Calculated density and mean nearest-neighbour distance of crystals that contain lanthanum

Here we collect the density and mean nearest-neighbour distance of 10 crystals that contain lanthanum. The values come from calculations with PBE+D3(BJ), run in Quantum ESPRESSO 7.5. Unlike the other columns, the mean atomic mass is not computed. It is fixed by the formula.

| crystal | density (g/cm³) | mean atomic mass (u) | mean nearest-neighbour distance (Å) |
|---|---|---|---|
| La2O3 (P-3m1) | 6.638 | 65 | 2.43 |
| LaSi2 (P4_132) | 5.035 | 65 | 2.61 |
| LaIO (P4/nmm) | 6.059 | 94 | 2.75 |
| LaS (rock salt) | 5.765 | 85 | 2.91 |
| LaAs (rock salt) | 6.179 | 107 | 3.06 |
| LaBr3 (P6_3/m) | 5.131 | 95 | 3.09 |
| LaIBr (P6_3mc) | 5.330 | 115 | 3.11 |
| LaI3 (R-3) | 4.672 | 130 | 3.16 |
| LaTl2 (P6_3/mmc) | 10.469 | 183 | 3.17 |
| LaI2 (I4/mmm) | 6.248 | 131 | 3.34 |

The smallest mean nearest-neighbour distance belongs to La2O3 (2.43 Å). The largest belongs to LaI2 (3.34 Å). There is a trend between the mean nearest-neighbour distance and the mean atomic mass. Crystals with a larger mean nearest-neighbour distance mostly show a higher mean atomic mass. LaS and LaIO break the pattern. The mean nearest-neighbour distance is 2.91 Å for LaS and 2.75 Å for LaIO. The mean atomic mass is 85 u for LaS and 94 u for LaIO, so that of LaS is lower. The mean nearest-neighbour distance of LaI3 (3.16 Å) is close to that of LaTl2 (3.17 Å). The mean atomic mass is not. It is 130 u for LaI3 and 183 u for LaTl2.